**Calculated maximum zone-centre phonon frequency without LO shift, elastic constant C33 and maximum atomic spin moment of crystals of four elements**

Calculated values of maximum zone-centre phonon frequency without LO shift, elastic constant C33 and maximum atomic spin moment for 7 crystals of four elements are collected in the table. All calculations used rVV10 and were run in the unnamed code.

\begin{tabular}{lrrrr}
\hline
crystal & structure & max. phonon at Γ, no LO shift (cm⁻¹) & C33 (GPa) & max. spin moment of an atom (μB) \\
\hline
V2TeSe2S & P3m1 & 327.30 & 44.98 & 1.15 \\
VW3Se2S6 & P3m1 & 408.60 & 56.85 & 0.72 \\
NbFeTe2Se2 & P-6m2 & 260.18 & 60.11 & 1.84 \\
La2MnCdO6 & R-3 & 635.27 & 212.60 & 2.52 \\
Cr2SiGeS6 & R3 & 488.34 & 41.39 & 2.69 \\
Cr2SiGeSe6 & R3 & 428.78 & 37.64 & 2.84 \\
Cr2SiGeTe6 & R3 & 381.36 & 32.27 & 3.00 \\
\hline
\end{tabular}

The elastic constant C33 ranges from 32.27 GPa for Cr2SiGeTe6 to 212.60 GPa for La2MnCdO6. Crystals with a higher elastic constant C33 tend to have a smaller maximum atomic spin moment.

One departure from this trend concerns La2MnCdO6 and V2TeSe2S. Although the elastic constant C33 of La2MnCdO6 is higher (212.60 GPa versus 44.98 GPa), its maximum atomic spin moment is larger (2.52 μB versus 1.15 μB). Averaged over the 3 crystals that contain chromium, the elastic constant C33 is 37.10 GPa, against 93.63 GPa for the rest. In the series Cr2SiGeS6 41.39 GPa, Cr2SiGeSe6 37.64 GPa, Cr2SiGeTe6 32.27 GPa, where a single element descends one group of the periodic table, the elastic constant C33 drops at each step.